Calculated volume per atom, lattice parameter c and lattice parameter b for crystals of space group Pc

This entry recorded the volume per atom, lattice parameter c and lattice parameter b of 7 crystals of space group Pc. All values were calculated at the GFN1-xTB level with tblite.

\begin{tabular}{lrrr}
\hline
crystal & volume per atom (Å³) & c (Å) & b (Å) \\
\hline
ZrWS4 & 19.328 & 6.2452 & 6.2230 \\
Al4As3P & 21.539 & 6.8160 & 7.8717 \\
AlGaAsP & 22.219 & 6.8733 & 7.9292 \\
AlGaInP3 & 23.093 & 6.9785 & 8.0337 \\
Ga3AlAs4 & 23.397 & 7.0089 & 8.0911 \\
AlGaIn2P4 & 23.882 & 7.0436 & 8.1364 \\
In4As3P & 27.663 & 7.4050 & 8.5580 \\
\hline
\end{tabular}

Ordered by lattice parameter c, the crystals fell in exactly the same sequence as when ordered by volume per atom. The volume per atom ranged from 19.328 Å³ for ZrWS4 to 27.663 Å³ for In4As3P. For the 3 crystals that contain indium, the mean volume per atom came to 24.879 Å³. The remaining crystals averaged 21.621 Å³.